**Fermi velocity and density of states near the Fermi level of crystals of space group Pmma**

This table reports the Fermi velocity and density of states near the Fermi level of 6 crystals of space group Pmma, calculated with PBEsol using FLEUR MaX-R8.1. Before these calculations, the structures had been relaxed with PBE. The column of mean atomic masses is derived from the formulas rather than computed.

```
crystal  mean atomic mass (u)  mean Fermi velocity (×10⁵ m/s)  DOS within 0.2 eV of the Fermi level (states/eV per atom)
ZnIn                     90.1                          11.830                                                       0.39
ZnCu                     64.5                          11.635                                                       0.26
ZnPb                    136.3                          10.602                                                       0.42
MgZn                     44.8                           9.799                                                       0.30
IrW                     188.0                           5.403                                                       0.62
CuRh                     83.2                           2.505                                                       1.33
```

The lowest density of states near the Fermi level is found for ZnCu (0.26 states/eV per atom), the highest density of states near the Fermi level for CuRh (1.33 states/eV per atom). There is a general tendency for the density of states near the Fermi level to be lower where the Fermi velocity is higher. Compared with ZnCu, ZnIn has a higher Fermi velocity (11.830 ×10⁵ m/s vs. 11.635 ×10⁵ m/s) and still a higher density of states near the Fermi level (0.39 states/eV per atom vs. 0.26 states/eV per atom), contrary to the trend.